## Calculated band gap and ionisation energy for films that contain hafnium

The values below were calculated, not measured. They cover band gap and ionisation energy for 8 films that contain hafnium and were obtained with HSE06@PBE in GPAW 26.7.0. The crystal structures had been relaxed with PBEsol beforehand.

| crystal | crystal structure | film | band gap (eV) | ionisation energy (eV) |
|---|---|---|---|---|
| HfSnO4(010) | – | 7 Å, O at the surface | 3.92 | 8.959 |
| HfSiO4(010) | Cmmm | 16.3 Å | 3.35 | 8.352 |
| Cs2HfCl6(110) | Fm-3m | 10.9 Å | 5.68 | 8.123 |
| ZrHfS4(010) | P2_1/c | 9.4 Å | 1.83 | 6.939 |
| Hf3Sn3Se2S10(110) | – | 8 Å, Se at the surface | 1.64 | 6.613 |
| Hf3Sn3Se4O8(010) | – | 7 Å, Se at the surface | 1.42 | 6.270 |
| HfSiC2(11-20) | P6_3mc | 8.4 Å | 1.26 | 4.016 |
| HfC(110) | zinc blende | 14.1 Å | 0.87 | 3.520 |

- On the whole, a higher ionisation energy went with a larger band gap in this table.
- HfSnO4(010) and Cs2HfCl6(110) did not fit the tendency. HfSnO4(010) had the higher ionisation energy, 8.959 eV against 8.123 eV, and still the smaller band gap, 3.92 eV against 5.68 eV.
- Of the crystals listed, Cs2HfCl6(110) had the largest band gap, 5.68 eV, and HfC(110) the smallest band gap, 0.87 eV.